### Band gap, ionisation energy and electron affinity of films with (110) faces

This table contains calculated values of band gap, ionisation energy and electron affinity for 8 films with (110) faces. The calculations used HSE06 and were carried out in VASP 6.6.1.

| crystal | crystal structure | film | band gap (eV) | ionisation energy (eV) | electron affinity (eV) |
|---|---|---|---|---|---|
| Bi2SeO6(110) | Ccce | 10.7 Å | 4.11 | 7.45 | 3.3 |
| GaAlSb2(110) | I-42d | 4.3 Å | 1.81 | 5.38 | 3.6 |
| ZnMoO4(110) | P2/c | 3.6 Å | 4.89 | 8.72 | 3.8 |
| SnS2(110) | I-42d | 10.1 Å | 2.73 | 7.32 | 4.6 |
| SiO2(110) | rutile | 8.9 Å | 5.63 | 8.99 | 3.4 |
| Sr2MgSb2(110) | Cmc2_1 | 9.2 Å | 1.22 | 3.35 | 2.1 |
| MgZnSe2(110) | I-42d | 6.2 Å | 3.33 | 6.50 | 3.2 |
| Pb3TeSe2(110) | P2/m | 7.6 Å | 1.23 | 5.19 | 4.0 |

In this set of crystals, ionisation energy shows no clear dependence on electron affinity. The largest value of electron affinity is found for SnS2(110), the smallest for Sr2MgSb2(110). The two values are 4.6 eV and 2.1 eV.